Calculated maximum gap near the Fermi level and maximum atomic spin moment for point defects in crystals that contain silicon

The table lists maximum gap near the Fermi level and maximum atomic spin moment for 9 point defects in crystals that contain silicon, calculated at the PBE level with VASP 6.6.1.

| crystal | crystal structure | defect | max. gap near the Fermi level (eV) | max. spin moment of an atom (μB) |
|---|---|---|---|---|
| Y2Si2O7 | C2/m | Y vacancy, cell of 32 atoms | 4.957 | 0.299 |
| LuScSi2O7 | C2 | Cd-doped, cell of 44 atoms | 4.440 | 0.118 |
| Si5GeN8 | Pm | C-doped, cell of 42 atoms | 2.760 | 0.356 |
| TiSiO4 | P2 | Ti vacancy (site 2 of 2), cell of 35 atoms | 2.757 | 0.785 |
| SiGeO4 | P2_12_12 | Si vacancy, cell of 23 atoms | 2.686 | 0.477 |
| HfSi2SnO8 | I-4m2 | 25% B | 2.203 | 0.195 |
| In4SiGe3O14 | R-3m | Al-doped, cell of 44 atoms | 1.204 | 0.086 |
| Mg4SiSnO8 | F-43m | 6.25% P | 0.831 | 0.344 |
| SiSeS | – | Bi-doped, sheet, cell of 36 atoms | 0.554 | 0.160 |

Knowing the maximum atomic spin moment of a crystal here says little about its maximum gap near the Fermi level. The Ti vacancy in TiSiO4 has the largest maximum atomic spin moment in the table (0.785 μB), and Al-doped In4SiGe3O14 has the smallest maximum atomic spin moment (0.086 μB).